Calculated values of density and effective hole mass are given for 8 crystals that contain titanium. All calculations were carried out in SIESTA at the vdW-DF-C09 level.

```
crystal             density (g/cm³)  hole mass (mₑ)
HfTiPb2O6 (Fm-3m)               9.4           0.448
HfTiPb2O6 (P4/mmm)              9.4           0.437
HfTiPb2O6 (P4mm)                9.2           0.496
TiSiPb2O6 (P4/mmm)              8.6           0.400
Mg2HfTiO6 (P4/mmm)              5.0           1.609
TiGe2O6 (C2/c)                  4.1           2.108
Ca2TiGeN4 (I-4)                 3.9           1.666
TiSiN2O (Cc)                    2.9           2.035
```

The densities roughly run against the effective hole masses, with the lower densities found mostly among the crystals of larger effective hole mass. This does not hold for HfTiPb2O6 (Fm-3m) compared with TiSiPb2O6. With a larger effective hole mass, 0.448 mₑ versus 0.400 mₑ, HfTiPb2O6 (Fm-3m) nonetheless has a higher density, 9.4 g/cm³ versus 8.6 g/cm³.